## Minimum direct gap and electron affinity, films that contain tellurium

Minimum direct gap and electron affinity were calculated for 11 films that contain tellurium with HSE06 in VASP 6.6.1 and are collected below. Relaxation was done separately, with PBEsol.

| crystal | crystal structure | film | minimum direct gap (eV) | electron affinity (eV) |
|---|---|---|---|---|
| CaMgTe2(11-20) | P3m1 | 11.8 Å | 3.244 | 2.6 |
| ZrGeTe(100) | P4/nmm | 11.6 Å | 0.174 | 4.1 |
| MgTe(11-20) | wurtzite | 11.4 Å | 3.461 | 3.0 |
| In2TeS(100) | Pmn2_1 | 8.4 Å | 1.520 | 4.4 |
| Mg5Zn5Te6S4(110) | – | 11 Å, S at the surface | 2.410 | 3.5 |
| Bi2Sb2Te3S3(010) | Cm | 4.1 Å | 2.152 | 3.3 |
| ZnCdTe2(110) | I-42d | 11.1 Å | 2.362 | 3.3 |
| ZnCd2Te3(100) | I-4m2 | 9.0 Å | 2.348 | 3.3 |
| LaTeF(100) | P4/nmm | 8.5 Å | 2.303 | 3.0 |
| LiSbTe2(10-10) | P-3m1 | 14.8 Å | 1.326 | 4.0 |
| Sc2GeTe3Se(100) | Imm2 | 8.6 Å | 1.037 | 3.8 |

Crystals with a larger electron affinity mostly have a smaller minimum direct gap. Mg5Zn5Te6S4(110) and LaTeF(100) go against the trend. Electron affinity: 3.5 eV and 3.0 eV. Minimum direct gap: 2.410 eV and 2.303 eV, so the minimum direct gap of Mg5Zn5Te6S4(110) is larger. In2TeS(100) against Sc2GeTe3Se(100) is a further case. The electron affinity of In2TeS(100) is larger (4.4 eV against 3.8 eV), while its minimum direct gap, at 1.520 eV, is larger than the 1.037 eV found for Sc2GeTe3Se(100). In2TeS(100) has the largest electron affinity in the table, 4.4 eV. CaMgTe2(11-20) has the smallest, 2.6 eV. The 3 crystals that contain magnesium average 3.0 eV in electron affinity. The others average 3.6 eV.